For 10 crystals that contain selenium, the table gives the band gap and effective hole mass. These are calculated values, obtained with PBE in Quantum ESPRESSO. The atomic positions and cell shapes come from an earlier relaxation with PBEsol. The mean atomic mass column is read off the formula of each crystal and was not calculated.

| crystal | structure | band gap (eV) | hole mass (mₑ) | mean atomic mass (u) |
|---|---|---|---|---|
| NaLiAl2Se4 | C222_1 | 2.62 | 0.879 | 50 |
| Ga4SeS3 | Pm | 1.74 | 0.586 | 57 |
| Na3PSe2S2 | P2_1 | 1.50 | 0.849 | 40 |
| Ca4As2Se | P-6m2 | 1.19 | 0.446 | 56 |
| RbLiSe2 | P6_3/mmc | 0.96 | 0.921 | 63 |
| MgZn3Hg2Se6 | Cc | 0.57 | 0.169 | 91 |
| Ga2Tl2TeSeS2 | Pma2 | 0.35 | 0.456 | 102 |
| Pb3TeSeS | I4mm | 0.33 | 0.146 | 143 |
| GaAgTeSe | Cc | 0.31 | 0.097 | 96 |
| Mn4Te3Se | Pm-3m | 0.30 | 0.271 | 85 |

The effective hole mass ranges from 0.097 mₑ for GaAgTeSe up to 0.921 mₑ for RbLiSe2. As a rule of thumb, a larger effective hole mass goes with a larger band gap in this table, with some exceptions. RbLiSe2 and Ga4SeS3 go against this. Although RbLiSe2 has the larger effective hole mass of the two (0.921 mₑ and 0.586 mₑ), its band gap of 0.96 eV is smaller than the 1.74 eV of Ga4SeS3. Averaged over the 4 crystals that contain tellurium, the effective hole mass is 0.242 mₑ, compared with 0.642 mₑ for the remaining crystals.

Band gaps calculated with PBE are usually smaller than measured ones.